Each row of the table is one of 17 point defects in crystals that contain silicon. The columns give the distance to the site's neighbours and change in volume per atom from PET-MAD-S 1.6 calculations. UPET 0.3.1 was used for all of them.

```
crystal  crystal structure                      defect  mean distance to neighbours (Å)  change in volume (%)
Si3C                  Imm2                     8.33% B                           1.6744                 -5.41
ZrSiSe              P4/nmm   P-doped, cell of 24 atoms                           2.6922                 -1.78
Si7Ge                 Pmm2   P-doped, cell of 32 atoms                           2.3403                 -1.04
Si7Sn                 Pmm2  Al-doped, cell of 32 atoms                           2.4410                 -0.88
SiGe3                 C2/m                    4.17% Al                           2.4288                  0.24
ZrTiSi4               F222                    4.17% As                           2.9381                  0.43
TiSi2                 Fddd  Ge-doped, cell of 36 atoms                           2.6840                  0.56
SiSn                   R3m                       5% Bi                           2.8112                  0.64
Ir2Si3               P-3m1  Ge-doped, cell of 30 atoms                           2.5621                  1.02
NiSi2             fluorite  Cd-doped, cell of 48 atoms                           2.4911                  1.19
Si9Ge                  R3m                    11.1% As                           2.4249                  1.35
Si3Ge5                P3m1  In-doped, cell of 32 atoms                           2.5435                  1.52
SiGeSn2               Pmm2                    12.5% Sb                           2.7601                  1.67
W3Si5Ge               Fmm2                    6.67% In                           2.7141                  2.61
Si5Ge3                 R3m                      20% As                           2.4815                  3.72
Si5SnC6                 R3                      20% In                           2.1753                  8.91
NiPtSi2             Pmn2_1                      25% In                           2.8225                 10.75
```

Compare the distance to the site's neighbours with the change in volume per atom. No clear pattern connects the two in this table.